**Calculated values: outward shift of the neighbours, maximum shift of a host atom and defect formation energy of point defects in crystals that contain aluminium**

The table lists outward shift of the neighbours, maximum shift of a host atom and defect formation energy for 13 point defects in crystals that contain aluminium. All values were calculated with PET-MAD-S 1.6 in UPET.

```
crystal     crystal structure                                                defect  mean outward shift of neighbours (Å)  max. shift of a host atom (Å)  defect formation energy (eV)
Al3Cu2Ir                 Cmmm     Cu-on-Al antisite (8-fold site), cell of 24 atoms                                 0.022                           0.06                         0.693
Al2RhRu                P4/mmm                   Rh-on-Ru antisite, cell of 32 atoms                                 0.018                           0.02                        −1.028
NbAlWC                  P-6m2                    Nb-on-W antisite, cell of 32 atoms                                 0.017                           0.06                        −1.292
Al2RhIr                P4/mmm                          Al vacancy, cell of 31 atoms                                 0.010                           0.07                         2.552
Al5GaSb6                   Pm     Ga-on-Al antisite (site 3 of 5), cell of 24 atoms                                −0.001                           0.01                         0.060
Zr6AlSn                  Pm-3                          Zr vacancy, cell of 31 atoms                                −0.008                           0.30                         2.149
ZrAl3                  I4/mmm            Al vacancy (site 2 of 3), cell of 39 atoms                                −0.010                           0.09                         2.147
MgAl2                   P-3m1                          Mg vacancy, cell of 23 atoms                                −0.017                           0.05                         0.887
AlCu2Ag2                 I4mm  Ag vacancy (next to 8 Ag and 5 Cu), cell of 24 atoms                                −0.041                           0.13                         1.082
Al6Cu                    C2/m     Cu-on-Al antisite (site 3 of 3), cell of 35 atoms                                −0.042                           0.14                         0.075
AlIn3Sb3As                R3m     As-on-In antisite (site 1 of 3), cell of 32 atoms                                −0.074                           0.11                         0.329
InAlSb2                  P3m1                   Al-on-In antisite, cell of 36 atoms                                −0.130                           0.14                        −0.108
ScAlAg2               Heusler                          Sc vacancy, cell of 31 atoms                                −0.377                           0.83                         1.493
```

Crystals with a larger maximum shift of a host atom mostly have a smaller outward shift of the neighbours. An exception is the Zr vacancy in Zr6AlSn. It has a larger maximum shift of a host atom than the As-on-In antisite in AlIn3Sb3As (0.30 Å and 0.11 Å), yet a larger outward shift of the neighbours (−0.008 Å and −0.074 Å).

All defects here are neutral. The energies refer to exchange of atoms with the pure elements.